# Calculated surface energy, density of states near the Fermi level and mean nearest-neighbour distance of films that contain arsenic

This table covers 7 films that contain arsenic. Their surface energy, density of states near the Fermi level and mean nearest-neighbour distance were obtained from calculations with PBE in VASP 6.6.1.

| crystal | crystal structure | film | surface energy (J/m²) | DOS within 0.2 eV of the Fermi level (states/eV per atom) | mean nearest-neighbour distance (Å) |
|---|---|---|---|---|---|
| InAs(001) | rock salt | 14.4 Å | 0.3 | 0.65 | 2.83 |
| Mn2As(001) | P4/nmm | 19.0 Å | 1.2 | 0.90 | 2.46 |
| BaNi2As2(001) | C2/m | 4.0 Å | 0.6 | 0.59 | 2.46 |
| SrCo2As2(101) | I4/mmm | 11.1 Å | 0.9 | 0.83 | 2.46 |
| VMoAs2(10-10) | P-3m1 | 8.6 Å | 1.3 | 0.95 | 2.45 |
| CoAgAs2(11-20) | P-3m1 | 3.8 Å | 0.5 | 0.77 | 2.37 |
| CuAsS(001) | Pnma | 5.5 Å | 0.8 | 0.32 | 2.18 |

Of all entries, the highest density of states near the Fermi level belongs to VMoAs2(10-10) (0.95 states/eV per atom) and the lowest density of states near the Fermi level to CuAsS(001) (0.32 states/eV per atom). A higher density of states near the Fermi level tends to go with a higher surface energy, although not in every case. One departure from the trend concerns InAs(001) and CuAsS(001). The density of states near the Fermi level is 0.65 states/eV per atom for InAs(001) and 0.32 states/eV per atom for CuAsS(001), while the surface energy is 0.3 J/m² and 0.8 J/m² respectively, so the surface energy of InAs(001) is lower.